For this table I ran UPET 0.3.1 with PET-OMat-S on 11 crystals that contain antimony and took their mean nearest-neighbour distance, Young's modulus, density and elastic constant C13 from the output.

\begin{tabular}{lrrrrr}
\hline
crystal & structure & mean nearest-neighbour distance (Å) & Young's modulus (GPa) & density (g/cm³) & C13 (GPa) \\
\hline
GaIn4Sb2As3 & R3m & 2.6735 & 59 & 5.332 & 23.07 \\
Na3Sb & P6\_3/mmc & 3.1402 & 27 & 2.647 & 3.91 \\
Si3Sb4 & P6\_3/m & 2.6556 & 26 & 4.111 & 29.66 \\
B3BiSbAs & P3m1 & 2.1953 & 178 & 6.812 & 39.02 \\
Al2In4Sb3As3 & P3m1 & 2.6645 & 61 & 4.941 & 24.14 \\
Al4GaSb5 & R3m & 2.6952 & 71 & 4.325 & 24.52 \\
Mn2NiAuSb2 & R3m & 2.5915 & 78 & 8.533 & 67.17 \\
NiAgSb2 & P-3m1 & 2.6789 & 76 & 8.149 & 59.71 \\
Ti3Nb3SnSb & R3 & 2.7074 & 98 & 7.482 & 111.64 \\
CdSnSbN & P3m1 & 2.3394 & 42 & 5.938 & 28.89 \\
Mn2InNi4Sb & R-3m & 2.5910 & 82 & 8.739 & 80.79 \\
\hline
\end{tabular}

- I see a general trend: a higher elastic constant C13 usually comes with a higher density.
- Si3Sb4 and GaIn4Sb2As3 don't fit the trend. Although Si3Sb4 has the higher elastic constant C13 (29.66 GPa versus 23.07 GPa), its density is lower: 4.111 g/cm³ against 5.332 g/cm³.
- Split by whether they contain nickel, the crystals give mean elastic constants C13 of 69.22 GPa (those 3) and 35.61 GPa (the rest).
- Ti3Nb3SnSb comes out on top in elastic constant C13 at 111.64 GPa, while Na3Sb sits at the bottom with 3.91 GPa.

One caveat: calculations of this sort cannot confirm that every crystal here can be made, and some are only known on paper.